### Crystals of space group Immm that contain nitrogen and their lattice parameter a and lattice parameter b

What follows is a table of 7 crystals of space group Immm that contain nitrogen with their lattice parameter a and lattice parameter b. None of the values is measured. All were calculated at the PBE level using Quantum ESPRESSO 7.5.

| crystal | a (Å) | b (Å) |
|---|---|---|
| Ti3CN2 | 3.0214 | 4.267 |
| TaNb2CN2 | 3.1377 | 4.438 |
| ZrNb2N3 | 3.1437 | 4.469 |
| Hf3CN2 | 3.2419 | 4.575 |
| Zr3CN2 | 3.2791 | 4.626 |
| Y2InN3 | 3.4392 | 4.882 |
| Y3In2N5 | 3.4282 | 4.884 |

Of all the crystals listed, Y2InN3 has the largest lattice parameter a (3.4392 Å) and Ti3CN2 the smallest (3.0214 Å). If we compare the lattice parameter a with the lattice parameter b, we find that the two rise together for the most part. Y2InN3 does not fit this tendency: its lattice parameter a is larger than that of Y3In2N5 (3.4392 Å against 3.4282 Å), yet its lattice parameter b is smaller (4.882 Å against 4.884 Å). Grouping by whether they contain carbon, we find a mean lattice parameter a of 3.1700 Å for the 4 that do and 3.3370 Å for those that do not. If we change only one element and move it down its group, the lattice parameter a does not change in one direction: Ti3CN2 3.0214 Å, Zr3CN2 3.2791 Å, Hf3CN2 3.2419 Å.